### Table of transverse speed of sound, elastic constant C12 and mean nearest-neighbour distance, crystals that contain niobium

We calculated transverse speed of sound, elastic constant C12 and mean nearest-neighbour distance for 11 crystals that contain niobium. The runs used PET-OMat-S in UPET 0.3.1. Results are in the table. These calculations do not show whether all of these crystals can be made. Some exist only on paper.

| crystal | structure | transverse speed of sound (km/s) | C12 (GPa) | mean nearest-neighbour distance (Å) |
|---|---|---|---|---|
| HfTaNb2N4 | P4mm | 3.100 | 284 | 2.2202 |
| Nb2VCN2 | I4/mmm | 4.250 | 271 | 2.1138 |
| Ta3NbMo4 | P4/mmm | 2.155 | 208 | 2.7984 |
| NbCrW2N4 | P3m1 | 3.861 | 190 | 2.1495 |
| NbCo2 | cubic Laves | 3.474 | 141 | 2.5127 |
| NbWC | P3m1 | 3.185 | 131 | 2.1515 |
| NbO | Pm-3m | 4.229 | 123 | 2.1310 |
| NbSi3N4 | Pm-3m | 3.559 | 104 | 2.1683 |
| ZrNbMoC2 | R3m | 3.725 | 101 | 2.2039 |
| NbCu3Se4 | I-42m | 1.619 | 58 | 2.4316 |
| Nb2InAsS4 | P-3m1 | 2.178 | 57 | 2.5374 |

The transverse speed of sound of Nb2VCN2 is the highest in the set (4.250 km/s). The transverse speed of sound of NbCu3Se4 is the lowest (1.619 km/s). The trend is negative. Crystals whose mean nearest-neighbour distance is larger usually show a lower transverse speed of sound. An exception: NbCo2 has a larger mean nearest-neighbour distance than HfTaNb2N4 (2.5127 Å, 2.2202 Å), but a higher transverse speed of sound (3.474 km/s, 3.100 km/s). NbCo2 (2.5127 Å) and Nb2InAsS4 (2.5374 Å) are close in mean nearest-neighbour distance. Their transverse speed of sound values, 3.474 km/s and 2.178 km/s, are well apart.